For 16 crystals of space group R3m, the table reports band gap, density and volume per atom as obtained from calculations with optB86b-vdW. These calculations were carried out in VASP. Unlike the other columns, the mean atomic mass comes from the formula alone.

```
crystal      band gap (eV)  mean atomic mass (u)  density (g/cm³)  volume per atom (Å³)
Al2PN                  0.0                  24.7             2.71                  15.1
NiSe                   0.0                  68.8             7.21                  15.8
WS2                    1.0                  82.7             7.63                  18.0
GeS                    0.4                  52.3             4.29                  20.3
SiGe3                  0.3                  61.5             4.56                  22.4
MoTeSe                 0.7                 100.8             7.36                  22.7
Al2In2As3P             0.5                  67.4             4.44                  25.2
AlGaIn2As3P            0.0                  72.8             4.78                  25.3
InS                    0.7                  73.4             4.61                  26.5
Bi2Se3                 0.1                 131.0             7.44                  29.2
InSe                   0.2                  96.9             5.42                  29.7
Bi4Te3S3               0.3                 131.5             7.29                  30.0
La4Te3S3               0.9                 103.5             5.20                  33.0
Bi2Te3                 0.2                 160.2             7.57                  35.1
InTe                   0.2                 121.2             5.61                  35.9
SiPb3                  0.0                 162.4             7.48                  36.1
```

- The data show a tendency for the volume per atom and the mean atomic mass to move together. A crystal with a larger volume per atom mostly has a higher mean atomic mass.
- Al2In2As3P runs against this tendency when compared with WS2. Its volume per atom is larger, with 25.2 Å³ as opposed to 18.0 Å³. Its mean atomic mass, however, is lower, with 67.4 u as opposed to 82.7 u.
- Averaged over the 5 crystals that contain tellurium, the volume per atom is 31.3 Å³. For the rest of the table the mean is 24.0 Å³.